## Calculated band gaps of crystals of space group P2_1

We calculated the band gaps of 10 crystals of space group P2_1 with WC, using GPAW 26.7.0, and list them in the following table. All calculations used structures relaxed beforehand with PBE. Mean atomic masses follow directly from the formulas and are not calculation results.

```json
[
  {"crystal": "CoPtSi2", "band gap (eV)": 0.0, "mean atomic mass (u)": 77.5},
  {"crystal": "CoIrSi2", "band gap (eV)": 0.0, "mean atomic mass (u)": 76.8},
  {"crystal": "LuTaO4", "band gap (eV)": 3.2, "mean atomic mass (u)": 70.0},
  {"crystal": "ZrHfO4", "band gap (eV)": 3.6, "mean atomic mass (u)": 55.6},
  {"crystal": "CoPdSi2", "band gap (eV)": 0.0, "mean atomic mass (u)": 55.4},
  {"crystal": "LuNbO4", "band gap (eV)": 2.8, "mean atomic mass (u)": 55.3},
  {"crystal": "FeNiSiGe", "band gap (eV)": 0.0, "mean atomic mass (u)": 53.8},
  {"crystal": "HfTiO4", "band gap (eV)": 2.5, "mean atomic mass (u)": 48.4},
  {"crystal": "LuVO4", "band gap (eV)": 1.7, "mean atomic mass (u)": 48.3},
  {"crystal": "ZrTiO4", "band gap (eV)": 2.6, "mean atomic mass (u)": 33.8}
]
```

Down the group, the band gap values climb without interruption: LuVO4 1.7 eV, LuNbO4 2.8 eV, LuTaO4 3.2 eV. The values of band gap scatter without a clear dependence on mean atomic mass. The 6 crystals that contain oxygen have a mean band gap of 2.7 eV, the others one of 0.0 eV.